**Crystals that contain oxygen: volume per atom and net spin moment per atom**

Listed below are 8 crystals that contain oxygen together with their volume per atom and net spin moment per atom, as calculated in VASP at the PBE+U level. Unlike the other columns, the mean atomic mass is fixed by the formula and was not computed.

```
crystal               mean atomic mass (u)  volume per atom (Å³)  net moment per atom (μB)
Fe2Hg2OF6 (Fd-3m)                     58.4                  14.0                     0.000
BaFe4PbO8 (Imm2)                      49.7                  15.7                     0.000
Eu2MgSi2O7 (P-42_1m)                  41.4                  14.3                     1.167
KTaMn3O9 (Pmn2_1)                     37.8                  12.6                     0.643
Sr3TiV2O9 (P-3m1)                     37.1                  12.5                     0.133
ScMn4O8 (P6_3mc)                      30.2                  11.4                     1.154
LiAlNi2O4 (P4/nmm)                    26.9                  11.1                     0.000
Na4Li2VO5 (Cmcm)                      19.7                  12.3                     0.083
```

The crystals KTaMn3O9 and Sr3TiV2O9 have nearly the same mean atomic mass (37.8 u and 37.1 u) but clearly different net spin moments per atom (0.643 μB and 0.133 μB). The mean atomic mass and the net spin moment per atom show no obvious connection across these crystals.